Tabulated density of states near the Fermi level and lattice parameter a for crystals with the cubic Laves structure

Each of the 9 crystals with the cubic Laves structure in the table has been treated with AM05 in SIESTA, and the density of states near the Fermi level and lattice parameter a given there are the results of these calculations.

```
crystal  DOS within 0.2 eV of the Fermi level (states/eV per atom)  a (Å)
SrPd2                                                        0.441   7.76
CaGa2                                                        0.461   7.84
CaAl2                                                        0.464   7.93
CaPd2                                                        0.546   7.59
CaPt2                                                        0.685   7.60
ScNi2                                                        0.707   6.80
ZrCo2                                                        1.241   6.81
FeNi2                                                        1.250   6.44
TaV2                                                         1.541   7.06
```

Where the lattice parameter a is larger, the density of states near the Fermi level is usually lower. A comparison of CaAl2 with SrPd2 runs the other way. With 7.93 Å against 7.76 Å, the lattice parameter a of CaAl2 is larger, while its density of states near the Fermi level, 0.464 states/eV per atom against 0.441 states/eV per atom, is higher. In the case of TaV2 and ScNi2, the trend fails as well. With 7.06 Å, the lattice parameter a of TaV2 is larger than that of ScNi2 (6.80 Å), whereas the density of states near the Fermi level of TaV2, at 1.541 states/eV per atom, is higher than the 0.707 states/eV per atom of ScNi2. No crystal in the table exceeds CaAl2 in lattice parameter a (7.93 Å), and none falls below FeNi2 (6.44 Å).